The table lists 9 sheets that contain molybdenum. For each crystal it gives the ionisation energy and layer spacing. All values were calculated with PBE+D3(BJ) in GPAW.

| crystal | form | ionisation energy (eV) | layer spacing (Å) |
|---|---|---|---|
| CdMoTeO6 | 2 layers | 8.029 | 9.1155 |
| WMoO4 | 2 layers | 6.371 | 5.0184 |
| V2WMoO10 | 2 layers | 5.856 | 4.4906 |
| WMoS4 | 2 layers | 5.367 | 6.0740 |
| Mo2TeSe2S | 2 layers | 5.196 | 6.8189 |
| WMoSe2S2 | 2 layers | 5.134 | 6.2577 |
| MoSe2 | turned 180°, Se over Mo | 5.051 | 6.3787 |
| WMoSe4 | 4 layers | 4.886 | 6.3957 |
| WMoTe4 | 2 layers | 4.660 | 6.8114 |

The ionisation energy and the layer spacing seem unrelated in this set. The ionisation energy ranges from 4.660 eV to 8.029 eV. The low end is WMoTe4. The high end is CdMoTeO6.